In this example we look at 13 films that contain oxygen. For each of them the table gives the surface energy, band gap and mean nearest-neighbour distance, all calculated with PBEsol using Quantum ESPRESSO.

| crystal | crystal structure | film | surface energy (J/m²) | band gap (eV) | mean nearest-neighbour distance (Å) |
|---|---|---|---|---|---|
| Ti2O(10-10) | CdI2 type | 7.7 Å | 2.87 | 0.00 | 2.0364 |
| ZrHfO4(100) | Cmmm | 3.4 Å | 2.10 | 0.00 | 2.0444 |
| GaAgO2(10-10) | R-3m | 4.3 Å | 1.88 | 0.00 | 1.9675 |
| SiO2(100) | P2_1 | 13.1 Å | 1.84 | 1.76 | 1.5895 |
| Ti2O3(100) | Pnma | 11.7 Å | 1.58 | 0.00 | 1.9796 |
| IrO2(001) | I4_1/amd | 12.1 Å | 1.48 | 0.00 | 1.9686 |
| MgTi2O5(001) | Cmcm | 5.0 Å | 1.36 | 2.78 | 1.8102 |
| ZrSiO4(110) | I4_1/amd | 4.7 Å | 1.28 | 3.98 | 1.7285 |
| NbCoO4(110) | C2/m | 7.2 Å | 0.96 | 0.29 | 1.8432 |
| Li2TaNbO6(11-20) | R-3 | 5.2 Å | 0.96 | 3.37 | 1.8668 |
| CuO(101) | P4_2/mmc | 7.6 Å | 0.74 | 0.00 | 1.8547 |
| Mg2P2O7(110) | C2/m | 5.0 Å | 0.64 | 4.62 | 1.6262 |
| Ti3Zn2O8(0001) | R-3m | 9.4 Å | 0.28 | 2.50 | 1.9256 |

The mean nearest-neighbour distance of Li2TaNbO6(11-20) (1.8668 Å) is almost equal to that of CuO(101) (1.8547 Å), and yet their values of band gap are clearly apart: 3.37 eV for Li2TaNbO6(11-20) and 0.00 eV for CuO(101). As a rule of thumb for this table, a larger mean nearest-neighbour distance mostly comes with a smaller band gap, even if not every pair of crystals follows it. The comparison of Li2TaNbO6(11-20) with SiO2(100) goes against the trend. Although Li2TaNbO6(11-20) has the larger mean nearest-neighbour distance of the two, 1.8668 Å rather than 1.5895 Å, its band gap is larger: 3.37 eV against 1.76 eV.